For each of 15 films that contain platinum, we calculated the density of states near the Fermi level and net spin moment per atom with LDA, using VASP 6.6.1, and the results are collected in the table below. Keep in mind that a different method, PBEsol, was used to relax the crystal structures before these calculations were done.

| crystal | crystal structure | film | DOS within 0.2 eV of the Fermi level (states/eV per atom) | net moment per atom (μB) |
|---|---|---|---|---|
| Mn2PtIr(001) | C2/m | 4.3 Å | 1.5 | 1.729 |
| Ni4Pd2Pt3(001) | – | 12 Å, Pd at the surface | 1.7 | 0.419 |
| Ti2Co3Pt3(111) | – | 8 Å, Pt at the surface | 1.1 | 0.326 |
| Fe2NiPt(110) | Pmmm | 4.2 Å | 1.3 | 1.715 |
| Ni2Pt(001) | – | 12 Å, Ni at the surface | 1.8 | 0.547 |
| CoPt(11-20) | WC type | 6.7 Å | 1.5 | 1.133 |
| VPt3(100) | I4/mmm | 7.7 Å | 1.2 | 0.065 |
| FeNi2Pt(110) | Pmmm | 4.2 Å | 1.2 | 1.145 |
| AlCoPt(100) | I4mm | 5.5 Å | 1.1 | 0.526 |
| Fe2PdPt(110) | Pmmm | 8.7 Å | 1.0 | 1.627 |
| CrPtTe2(11-20) | P-3m1 | 4.2 Å | 0.5 | 0.568 |
| FePt(110) | P4/mmm | 9.5 Å | 1.0 | 1.635 |
| LiTiFePt(110) | F-43m | 8.3 Å | 1.0 | 0.286 |
| Co3Ni3Pd2Pt(11-20) | – | 8 Å, Pt at the surface | 1.4 | 0.952 |
| Mn5Pd3Pt2Ge5(10-10) | – | 10 Å, Pt at the surface | 0.6 | 1.141 |

The net spin moment per atom is largest for Mn2PtIr(001) (1.729 μB) and smallest for VPt3(100) (0.065 μB). We looked for a connection between net spin moment per atom and density of states near the Fermi level in these data but found none that is clear. Taking the mean net spin moment per atom of the 5 crystals that contain iron gives 1.282 μB, and the same mean for all the others gives 0.741 μB. The net spin moment per atom of FeNi2Pt(110), 1.145 μB, is close to the 1.141 μB of Mn5Pd3Pt2Ge5(10-10), but the two crystals are clearly apart in density of states near the Fermi level, with 1.2 states/eV per atom and 0.6 states/eV per atom.